For 16 crystals of the Cu3Au type I computed the Poisson's ratio, Young's modulus and volume per atom with PET-OMat-S in UPET 0.3.1. The table gives the results.

```
crystal  Poisson's ratio  Young's modulus (GPa)  volume per atom (Å³)
Co3W              0.2846                 329.77                11.574
Co3Rh             0.2072                 208.95                11.874
Cu3Ru             0.3401                 149.67                12.521
Cu3Ir             0.3690                 141.95                12.576
RhRu3             0.2365                 449.26                13.839
Ru3W              0.2739                 395.43                14.364
NiMo3             0.4012                 129.64                14.457
HfIr3             0.2576                 393.81                15.588
Ti3Au             0.3958                  81.56                16.863
Ti3Sn             0.3726                  72.44                17.987
HfAg3             0.4212                  48.32                19.031
Cd3Mo             0.2933                 142.54                19.056
Mg3Bi             0.3998                  21.44                24.781
LaSn3             0.2595                  76.54                27.946
LaTl3             0.3114                  49.01                29.518
AcLa3             0.2944                  26.28                38.874
```

The Poisson's ratio ranges from 0.2072 for Co3Rh to 0.4212 for HfAg3. The Young's modulus and the Poisson's ratio tend to run against each other: a higher Young's modulus mostly comes with a lower Poisson's ratio. NiMo3 and AcLa3 go against this. NiMo3 has the higher Young's modulus of the two (129.64 GPa against 26.28 GPa), but its Poisson's ratio of 0.4012 is higher than the 0.2944 of AcLa3. HfAg3 and LaTl3 have nearly the same Young's modulus (48.32 GPa and 49.01 GPa) but clearly different Poisson's ratios (0.4212 and 0.3114).